# Crystals that contain boron: mean nearest-neighbour distance and density

The table lists the mean nearest-neighbour distance and density of 12 crystals that contain boron, all calculated with MS-PBEl in VASP 6.6.1.

| crystal | structure | mean nearest-neighbour distance (Å) | density (g/cm³) |
|---|---|---|---|
| GaB2P3 | Imm2 | 2.04 | 3.6 |
| BAs | wurtzite | 2.08 | 5.1 |
| CrB2 | P6/mmm | 1.92 | 5.2 |
| GaB2As3 | Imm2 | 2.14 | 5.3 |
| CuBSe2 | I-42d | 2.16 | 5.7 |
| AgPbBO4 | I-4 | 1.70 | 6.4 |
| NbB2 | P6/mmm | 2.01 | 6.9 |
| NbB | rock salt | 2.30 | 7.1 |
| BaIr2B2 | I4/mmm | 2.39 | 10.2 |
| BaPt2B2 | I4/mmm | 2.42 | 10.3 |
| Ta2WB6 | R-3m | 1.96 | 12.5 |
| WB2 | P6/mmm | 1.96 | 13.0 |

At 2.42 Å, the mean nearest-neighbour distance of BaPt2B2 is the largest in the set. That of AgPbBO4, 1.70 Å, is the smallest. Between the mean nearest-neighbour distance and the density, no clear relation can be seen in these results.